Crystals that contain indium: longitudinal speed of sound, elastic constant C44 and bulk modulus

The longitudinal speed of sound, elastic constant C44 and bulk modulus given here for 10 crystals that contain indium come from SevenNet-l3i5 calculations in SevenNet.

\begin{tabular}{lrrrr}
\hline
crystal & structure & longitudinal speed of sound (km/s) & C44 (GPa) & bulk modulus (GPa) \\
\hline
Zr3InN4 & Pm-3m & 7.089 & 76.42 & 240 \\
Ga3InO6 & R3 & 6.571 & 61.81 & 181 \\
La3InO & Pm-3m & 3.582 & 16.81 & 64 \\
ScAlGaInSe6 & R3 & 4.039 & 14.08 & 60 \\
Ga2In3AsP4 & R3m & 4.848 & 32.76 & 60 \\
InAs & rock salt & 3.624 & 15.76 & 58 \\
InAuTeSe & P3m1 & 2.790 & 2.92 & 44 \\
AlInBiAs & R3m & 3.295 & 12.57 & 41 \\
Ga2In3Sb3As2 & R3m & 3.388 & 14.54 & 40 \\
In2SnTe & I-42d & 2.745 & 5.64 & 31 \\
\hline
\end{tabular}

Where the elastic constant C44 is higher, the longitudinal speed of sound is mostly higher as well. The tendency fails for La3InO compared with ScAlGaInSe6: elastic constant C44 16.81 GPa against 14.08 GPa, yet longitudinal speed of sound 3.582 km/s against 4.039 km/s, so its longitudinal speed of sound is lower despite its higher elastic constant C44.

Not all of these crystals need be makeable. Calculations of this kind do not decide that, and some exist only on paper.